**Comparing crystals of four elements by shear modulus and elastic constant C44**

This page gives calculated shear modulus and elastic constant C44 for 13 crystals of four elements. The calculations were done in UPET at the PET-OMat-S level.

```
crystal,shear modulus (GPa),C44 (GPa)
FeCo2SnB (P4/mmm),91,74.05
Ga3In3Sb2P4 (P3m1),27,24.41
Hf2SiGeO8 (I-4m2),95,93.39
LaZn2AlAs (P4/nmm),22,27.50
LaZrTaO6 (P312),54,51.03
CsRbSnI6 (F-43m),4,5.47
TiTaCrN3 (P3m1),113,143.47
Ta3Ga2Mo3C4 (P3m1),119,146.32
MnFeNi9Pd (P4mm),87,120.49
Nb3Mo3CN5 (P4mm),98,33.29
MnFeNi3Cu3 (P-4m2),63,95.20
Ca2AlCd2As (P-6),25,33.12
HfTi3CrN5 (I4mm),138,102.63
```

HfTi3CrN5 comes out with the highest shear modulus, at 138 GPa, while CsRbSnI6 has the lowest shear modulus, at 4 GPa. On the whole, the shear modulus and the elastic constant C44 go up together: a higher shear modulus tends to come with a higher elastic constant C44. Nb3Mo3CN5 and MnFeNi3Cu3 go the other way. Although the shear modulus of Nb3Mo3CN5 (98 GPa) is higher than that of MnFeNi3Cu3 (63 GPa), the elastic constant C44 of Nb3Mo3CN5 (33.29 GPa) is lower than that of MnFeNi3Cu3 (95.20 GPa). If we split the table, the 3 crystals that contain nitrogen average 116 GPa in shear modulus, and the remaining ones 59 GPa.

Not every crystal in this list is necessarily one that can be made, since calculations of this kind don't show that, and some exist only on paper.